### Calculated mean nearest-neighbour distance, band gap and density for crystals of space group I-42m

r2SCAN calculations in VASP supply the mean nearest-neighbour distance, band gap and density for the 13 crystals of space group I-42m of this table. Mean atomic masses come from the chemical formulas, not from the calculations.

| crystal | mean nearest-neighbour distance (Å) | band gap (eV) | mean atomic mass (u) | density (g/cm³) |
|---|---|---|---|---|
| Ga2CdSnAs4 | 2.52 | 0.2 | 83.78 | 5.46 |
| HfCdCu2S4 | 2.36 | 1.5 | 68.28 | 5.38 |
| AlGaAg2S4 | 2.34 | 1.5 | 55.09 | 4.30 |
| Ga2CdPbAs4 | 2.53 | 0.0 | 94.84 | 6.01 |
| GaIn3S4 | 2.55 | 0.4 | 67.80 | 4.59 |
| Cd2GeSnAs4 | 2.53 | 0.0 | 89.48 | 5.53 |
| Al3GaSb4 | 2.67 | 1.1 | 79.71 | 4.50 |
| MnCu2GeTe4 | 2.60 | 0.0 | 95.63 | 5.70 |
| Li2CdGeTe4 | 2.67 | 1.1 | 88.66 | 4.72 |
| Na3TaO8 | 1.76 | 3.4 | 31.49 | 4.30 |
| Tl2CdGeTe4 | 2.89 | 0.7 | 138.03 | 6.96 |
| InCd2CuS4 | 2.40 | 0.6 | 66.43 | 4.74 |
| KScRu2O6 | 2.04 | 0.0 | 38.22 | 5.56 |

Averaged over the 3 crystals that contain arsenic, the band gap is 0.1 eV, against 1.0 eV for the rest. A larger band gap mostly goes with a lower density. Compared with Cd2GeSnAs4, Tl2CdGeTe4 has the larger band gap (0.7 eV against 0.0 eV) and still the higher density (6.96 g/cm³ against 5.53 g/cm³).

Some of these crystals exist only on paper, and calculations of this kind do not show which of them can be made.